# Results for films with (10-10) faces: work function, mean nearest-neighbour distance and surface energy

We calculated the work function, mean nearest-neighbour distance and surface energy of 8 films with (10-10) faces with PBE as implemented in VASP, and the values are collected in the table.

```
crystal,crystal structure,film,work function (eV),mean nearest-neighbour distance (Å),surface energy (J/m²)
CoAuAs2(10-10),P-3m1,13.3 Å,4.7,2.439,0.5
Na2MgPb(10-10),P6_3/mmc,8.9 Å,3.1,3.063,0.5
Lu(10-10),hcp,12.2 Å,3.5,3.351,1.1
Pt(10-10),hcp,9.6 Å,5.5,2.738,1.1
ZnGeN2(10-10),R-3m,4.3 Å,5.1,1.903,1.1
Sc(10-10),hcp,17.2 Å,3.5,3.176,1.2
Hf(10-10),hcp,8.3 Å,3.9,3.075,1.9
Ta2VC3(10-10),P-3m1,5.4 Å,4.2,2.003,3.2
```

The work function tended to be smaller where the mean nearest-neighbour distance was larger, with some exceptions. An exception was Pt(10-10), whose mean nearest-neighbour distance of 2.738 Å exceeded the 2.003 Å of Ta2VC3(10-10), while its work function of 5.5 eV was larger than the 4.2 eV of Ta2VC3(10-10). The largest work function in the set belonged to Pt(10-10), at 5.5 eV, while Na2MgPb(10-10) had the smallest work function, at 3.1 eV.